VASP calculations at the r2SCAN+rVV10 level supplied the minimum direct gaps of the 11 crystals of space group C2/m collected here. These calculations start from structures that had already been relaxed with r2SCAN. The mean atomic mass column is read off the formula, not computed in the runs.

```
crystal    mean atomic mass (u)  minimum direct gap (eV)
Pb10SeS9                 121.98                      0.6
Pb4SeS3                  125.49                      0.7
YSc5N6                    33.14                      0.7
Sc5AlN6                   27.98                      0.8
Sc5GaN6                   31.55                      0.9
Sc5InN6                   35.30                      0.9
KHgS                      90.58                      1.3
V2ZnO6                    29.25                      2.5
MgCd2C3N6                 30.77                      3.0
Ca3V2O8                   26.93                      4.0
Al2O3                     20.39                      5.8
```

Pb10SeS9 has the smallest minimum direct gap in the set, 0.6 eV, while that of Al2O3 is the largest, at 5.8 eV. As a rule, though not without exceptions, the mean atomic mass is lower where the minimum direct gap is larger. One pair that goes against it is KHgS and Sc5AlN6. Although KHgS has the larger minimum direct gap, 1.3 eV compared with 0.8 eV, its mean atomic mass of 90.58 u is higher than the 27.98 u of Sc5AlN6. Among the 3 crystals that contain oxygen, the mean minimum direct gap is 4.1 eV, compared with 1.1 eV among the others.